**Crystals that contain aluminium, formation energy, estimated Vickers hardness and elastic constant C13**

Calculated with PET-OMat-S in UPET, the formation energy, estimated Vickers hardness and elastic constant C13 of 6 crystals that contain aluminium are listed here.

\begin{tabular}{lrrrr}
\hline
crystal & structure & formation energy (eV/atom) & estimated Vickers hardness (GPa) & C13 (GPa) \\
\hline
AlGaBP3 & P3m1 & -0.25 & 8.68 & 51.01 \\
Al3AsP2 & P3m1 & -0.57 & 6.70 & 38.44 \\
Al7As5P2 & R3m & -0.52 & 6.25 & 35.54 \\
Al2GaB2N5 & R3m & -0.84 & 16.62 & 97.15 \\
Al5SbAs3P & R3m & -0.41 & 5.62 & 33.66 \\
Al2Ga3BN6 & P3m1 & -0.81 & 19.32 & 78.35 \\
\hline
\end{tabular}

The formation energy is highest for AlGaBP3 and lowest for Al2GaB2N5. Broadly, formation energy falls as elastic constant C13 rises. AlGaBP3 and Al7As5P2 go against this tendency. The elastic constant C13 of AlGaBP3 is 51.01 GPa and that of Al7As5P2 is 35.54 GPa, but the formation energy of AlGaBP3, -0.25 eV/atom, is higher than that of Al7As5P2, -0.52 eV/atom.